**Computed minimum optical phonon frequency, mean nearest-neighbour distance and maximum zone-centre phonon frequency without LO shift of elemental crystals**

This data set holds 9 elemental crystals with their minimum optical phonon frequency, mean nearest-neighbour distance and maximum zone-centre phonon frequency without LO shift, all calculated with PET-OMAD-S using UPET.

| crystal | structure | min. optical phonon at Γ (cm⁻¹) | mean nearest-neighbour distance (Å) | max. phonon at Γ, no LO shift (cm⁻¹) |
|---|---|---|---|---|
| C | Ia-3 | 813 | 1.4556 | 1322.7 |
| Si | R-3 | 115 | 2.3595 | 488.0 |
| Nb | hcp | -58 | 2.8363 | 201.6 |
| Tc | hcp | 129 | 2.6878 | 191.9 |
| Sb | R-3m | 92 | 2.9266 | 135.5 |
| In | P6_3/mmc | 20 | 3.3012 | 112.0 |
| Bi | R-3m | 64 | 3.0783 | 91.3 |
| Ba | hcp | 26 | 4.3518 | 67.8 |
| Pb | hcp | 21 | 3.4745 | 60.8 |

Where the maximum zone-centre phonon frequency without LO shift was higher, the mean nearest-neighbour distance was mostly smaller. Nb and Tc did not fit this. The maximum zone-centre phonon frequency without LO shift of Nb was higher (201.6 cm⁻¹ against 191.9 cm⁻¹), but its mean nearest-neighbour distance, 2.8363 Å, was larger than the 2.6878 Å of Tc. The mean nearest-neighbour distance was largest for Ba and smallest for C, with values of 4.3518 Å and 1.4556 Å. In the phonon table, imaginary frequencies were written with a negative sign, and any such entry showed that the structure was unstable in this form.